We report the defect formation energy and density of states near the Fermi level of 9 point defects in crystals that contain silicon, calculated at the r2SCAN+D3(BJ) level with the unnamed plane-wave code.

\begin{tabular}{lrrrr}
\hline
crystal & crystal structure & defect & defect formation energy (eV) & DOS within 0.4 eV of the Fermi level (states/eV per atom) \\
\hline
SrAuSi3 & I4mm & Si vacancy (4-fold site), +0.75\% biaxial strain in the (001) plane, cell of 24 atoms & 0.508 & 0.29 \\
SiGe2SnSe4S4 & Pm & Sn-on-S antisite (next to 2 Ge and 1 Si), cell of 24 atoms & 0.816 & 0.21 \\
ThCu2Si2 & I4/mmm & Cu vacancy, cell of 24 atoms & 1.048 & 0.27 \\
ZrPt3Si4 & Pm & Pt vacancy (site 1 of 3), cell of 31 atoms & 1.418 & 0.35 \\
Nb10Si6C & P-31m & Si-on-Nb antisite (site 1 of 3), cell of 34 atoms & 1.736 & 0.43 \\
SiGeSn & P3m1 & Ge vacancy (next to 4 Si), cell of 23 atoms & 1.999 & 0.18 \\
WSiC2 & P3m1 & W vacancy (site 2 of 3), cell of 47 atoms & 2.449 & 0.33 \\
Si4Ge3Sn4C5 & Pm & Sn vacancy (site 1 of 4), cell of 31 atoms & 2.809 & 0.17 \\
LaIrSi3 & I4mm & Ir vacancy, cell of 44 atoms & 4.115 & 0.30 \\
\hline
\end{tabular}

We find the lowest density of states near the Fermi level for the Sn vacancy in Si4Ge3Sn4C5, 0.17 states/eV per atom, and the highest for the Si-on-Nb antisite in Nb10Si6C, 0.43 states/eV per atom. Across these crystals, defect formation energy does not follow density of states near the Fermi level in any evident way. On average, density of states near the Fermi level is 0.19 states/eV per atom for the 3 crystals that contain germanium and 0.33 states/eV per atom for the rest.